**Computed net spin moment per atom and density of states near the Fermi level of films that contain iron**

I computed net spin moment per atom and density of states near the Fermi level for 10 films that contain iron with PBEsol, using GPAW 26.7.0. The results are in the table. All structures had been relaxed with PBE first.

| crystal | crystal structure | film | net moment per atom (μB) | DOS within 0.2 eV of the Fermi level (states/eV per atom) |
|---|---|---|---|---|
| Fe3Co2(001) | – | 9 Å, Co at the surface | 2.216 | 1.462 |
| Fe3Co2Pt(100) | P2/m | 6.3 Å | 2.110 | 0.715 |
| Ga2FeCo3As2(001) | – | 9 Å, Fe at the surface | 0.345 | 0.918 |
| MgFeB4(11-20) | P6/mmm | 9.0 Å | 0.203 | 0.459 |
| FeRh(110) | CsCl type | 10.6 Å | 2.119 | 0.867 |
| FeAu4(311) | – | 12 Å, Fe at the surface | 0.668 | 0.812 |
| MnFe2Co(110) | P4mm | 4.0 Å | 2.761 | 1.079 |
| KFe2As2(101) | I4/mmm | 3.6 Å | 0.872 | 0.655 |
| Fe3Co(010) | Cmmm | 6.0 Å | 2.453 | 0.933 |
| Hf2Fe3Co5(110) | – | 10 Å, Hf at the surface | 1.347 | 0.643 |

A larger net spin moment per atom tends to go with a higher density of states near the Fermi level, though not in every case. One exception: Fe3Co2Pt(100) has a larger net spin moment per atom than Ga2FeCo3As2(001), 2.110 μB against 0.345 μB, but its density of states near the Fermi level is lower, 0.715 states/eV per atom against 0.918 states/eV per atom.